Calculations with r2SCAN+D3(BJ) in the unnamed code gave the minimum direct gap and ionisation energy shown here for 11 films with (10-10) faces.

```
crystal            crystal structure                    film  minimum direct gap (eV)  ionisation energy (eV)
H4NF(10-10)                   P6_3mc                   7.5 Å                     6.49                    7.07
Li2SnF6(10-10)                 P-31m                  17.5 Å                     6.45                    9.34
SiO2(10-10)                        –   7 Å, O at the surface                     2.75                    7.63
AlCuO2(10-10)               P6_3/mmc                   7.4 Å                     2.49                    4.76
Si5Se2O8(10-10)                    –  7 Å, Se at the surface                     1.86                    6.39
Si5S2O8(10-10)                     –   7 Å, S at the surface                     1.82                    6.91
In6SbAs2P3(10-10)               P31m                   6.5 Å                     1.56                    5.38
Mg2SnS3(10-10)                 P-3m1                  16.4 Å                     1.05                    3.94
SiSn(10-10)                 wurtzite        11.0 Å, H-capped                     1.01                    4.56
CdCN2(10-10)                    R-3m                   6.1 Å                     0.81                    5.40
ScInN2(10-10)                   R-3m                   3.8 Å                     0.63                    4.43
```

Where the ionisation energy is higher, the minimum direct gap is mostly larger as well. The tendency does not hold in every case. Compare Si5S2O8(10-10) and AlCuO2(10-10): the former has the higher ionisation energy (6.91 eV against 4.76 eV), but its minimum direct gap is smaller (1.82 eV against 2.49 eV). The highest ionisation energy in the table belongs to Li2SnF6(10-10) (9.34 eV), the lowest ionisation energy to Mg2SnS3(10-10) (3.94 eV).